Results for crystals of space group Pmmm: lattice parameters b

Calculations with rigid-ion Morse, carried out in LAMMPS, gave the lattice parameters b of 11 crystals of space group Pmmm shown in the table. The mean atomic mass in the table was obtained from the chemical formula and was not a result of the calculations.

```
crystal      mean atomic mass (u)  b (Å)
SrCaTiSnO6                     39   5.58
Sr4ZrTi3O12                    39   5.59
SiGeSn2O8                      39   6.37
Zr2SiSnO8                      38   6.52
Zr3TiO8                        37   5.06
Zr2SiGeO8                      34   6.44
TiGe3O8                        33   6.29
ZrSiO4                         31   6.40
ZrTi3O8                        30   6.54
Mg2ZnO3                        27   4.22
Si3GeO8                        24   6.07
```

Among these crystals, the lattice parameter b reached its maximum of 6.54 Å for ZrTi3O8 and its minimum of 4.22 Å for Mg2ZnO3. No clear relation between the lattice parameter b and the mean atomic mass was found in this table. The crystals Zr2SiSnO8 and ZrTi3O8 had nearly the same lattice parameter b (6.52 Å and 6.54 Å) but clearly different values of mean atomic mass (38 u and 30 u). The 5 crystals that contain silicon had a mean lattice parameter b of 6.36 Å, compared with 5.55 Å for the remainder.

The calculations say nothing about whether each of these crystals can be prepared. Some have only been proposed in theory.